# Calculated effective electron mass, effective hole mass and volume per atom for crystals that contain carbon

Each of the 7 crystals that contain carbon in the table has its effective electron mass, effective hole mass and volume per atom listed, as calculated with PBE+D3(BJ) in ABINIT.

```json
[
  {"crystal": "CdSiCS", "structure": "P3m1", "electron mass (mₑ)": 0.3, "hole mass (mₑ)": 0.43, "volume per atom (Å³)": 15.43},
  {"crystal": "Ge2CO2", "structure": "I-4m2", "electron mass (mₑ)": 0.3, "hole mass (mₑ)": 0.66, "volume per atom (Å³)": 12.19},
  {"crystal": "SiC7", "structure": "P-43m", "electron mass (mₑ)": 0.4, "hole mass (mₑ)": 0.41, "volume per atom (Å³)": 6.82},
  {"crystal": "GeC", "structure": "P6_3/mmc", "electron mass (mₑ)": 0.5, "hole mass (mₑ)": 0.54, "volume per atom (Å³)": 17.71},
  {"crystal": "GeC7", "structure": "P-43m", "electron mass (mₑ)": 0.4, "hole mass (mₑ)": 0.35, "volume per atom (Å³)": 7.12},
  {"crystal": "SnC7", "structure": "P-43m", "electron mass (mₑ)": 0.5, "hole mass (mₑ)": 0.37, "volume per atom (Å³)": 8.04},
  {"crystal": "SiC", "structure": "P6_3/mmc", "electron mass (mₑ)": 0.4, "hole mass (mₑ)": 0.66, "volume per atom (Å³)": 15.86}
]
```

Of all entries, GeC has the largest volume per atom (17.71 Å³) and SiC7 the smallest volume per atom (6.82 Å³). Crystals with a larger volume per atom mostly have a larger effective hole mass as well. GeC and Ge2CO2 go against this. The volume per atom is 17.71 Å³ for GeC and 12.19 Å³ for Ge2CO2, while the effective hole mass is 0.54 mₑ for GeC and 0.66 mₑ for Ge2CO2, so GeC has the smaller effective hole mass despite its larger volume per atom.